**Calculated band gap and mean nearest-neighbour distance of sheets that contain tellurium**

Below are band gap and mean nearest-neighbour distance for 10 sheets that contain tellurium, as obtained from calculations with MS2 in GPAW.

```
crystal    band gap (eV)  mean nearest-neighbour distance (Å)
SnTe2              0.000                                2.923
HfTe2              0.000                                2.866
ScAsTeSe2          0.285                                2.731
ScInTeSe2          0.507                                2.756
ScSbTeSe2          0.666                                2.805
ScBiTeSe2          0.853                                2.835
WMoTe4             1.204                                2.700
MoTe2              1.232                                2.700
GaInTe2            1.627                                2.673
GaIn3Te4           1.688                                2.714
```

The data show a tendency for band gap to decrease as mean nearest-neighbour distance increases: entries with a larger mean nearest-neighbour distance mostly have a smaller band gap. ScBiTeSe2 and ScAsTeSe2 do not follow this tendency. ScBiTeSe2 has the larger mean nearest-neighbour distance (2.835 Å against 2.731 Å), but its band gap is larger (0.853 eV against 0.285 eV). Of all entries, SnTe2 shows the largest mean nearest-neighbour distance (2.923 Å) and GaInTe2 the smallest (2.673 Å).